Calculated density of states near the Fermi level and surface energy for films with (111) faces

The table covers 12 films with (111) faces. For each one it lists the density of states near the Fermi level and surface energy, as calculated in VASP with PBE.

```
crystal        crystal structure    film  DOS within 0.2 eV of the Fermi level (states/eV per atom)  surface energy (J/m²)
NbZn3(111)            Cu3Au type   6.8 Å                                                      0.972                  1.842
LaPd3(111)            Cu3Au type   7.3 Å                                                      0.456                  1.099
MgCd3(111)            Cu3Au type   7.7 Å                                                      0.530                  0.434
Rh(111)                      fcc   8.9 Å                                                      1.635                  2.035
Cs2TaCl6(111)              Fm-3m  18.4 Å                                                      1.032                  0.058
Fe3Si(111)            Cu3Au type   8.3 Å                                                      0.675                  1.859
Mo(111)                      bcc  12.8 Å                                                      0.850                  3.058
K2WCl6(111)                Fm-3m  11.5 Å                                                      1.314                  0.059
PdSe2(111)                  Pa-3  11.0 Å                                                      0.704                  0.588
Co(111)                    Fd-3m  13.2 Å                                                      1.206                  2.384
Al3Ni(111)            Cu3Au type  11.1 Å                                                      0.389                  0.624
In2Au(111)          antifluorite  15.5 Å                                                      0.398                  0.461
```

The highest density of states near the Fermi level in the table belongs to Rh(111), at 1.635 states/eV per atom, and the lowest to Al3Ni(111), at 0.389 states/eV per atom. Knowing the surface energy of a crystal here tells you little about its density of states near the Fermi level.